Here are 11 point defects in crystals that contain tungsten with their defect formation energy and maximum gap near the Fermi level, calculated with PBE+D3(BJ) using GPAW.

```
crystal	crystal structure	defect	defect formation energy (eV)	max. gap near the Fermi level (eV)
WMoSe2S2	P-6m2	Mo-on-W antisite, cell of 24 atoms	-0.4	0.6
WMoSeS3	P3m1	S vacancy (site 6 of 6), cell of 35 atoms	3.6	0.4
WMoTeSe3	P3m1	Se vacancy (site 6 of 6), cell of 35 atoms	3.2	0.4
WSe2	P6_3/mmc	Se vacancy, −3% biaxial strain in the (0001) plane, cell of 23 atoms	2.7	0.6
WMo3Se5S3	P3m1	S-on-Se antisite (site 5 of 5), cell of 36 atoms	-0.5	0.4
WSeS	P-6m2	Se-on-W antisite (next to 6 Se), cell of 24 atoms	5.2	0.2
WTeS	P-3m1	Li interstitial, −2.25% biaxial strain in the (0001) plane, cell of 25 atoms	-1.1	0.5
WMo2S6	Cm	S vacancy (site 4 of 6), cell of 26 atoms	3.2	0.4
WMo3S8	Imm2	S interstitial, cell of 25 atoms	2.8	0.4
W2TeSe3	P3m1	Se-on-W antisite (next to 6 Se), cell of 24 atoms	4.4	0.3
WMo3Se4S4	P3m1	Se-on-S antisite (site 2 of 4), cell of 36 atoms	0.6	0.5
```

- Looking at defect formation energy, the Se-on-W antisite in WSeS comes out highest at 5.2 eV and the Li interstitial in WTeS lowest at -1.1 eV.
- Broadly speaking, a crystal with a larger maximum gap near the Fermi level has a lower defect formation energy, but the pattern is not strict.
- The Se vacancy in WSe2 doesn't follow this. Its maximum gap near the Fermi level is larger than that of the S-on-Se antisite in WMo3Se5S3 (0.6 eV against 0.4 eV), yet its defect formation energy, 2.7 eV, is higher than the -0.5 eV of the S-on-Se antisite in WMo3Se5S3.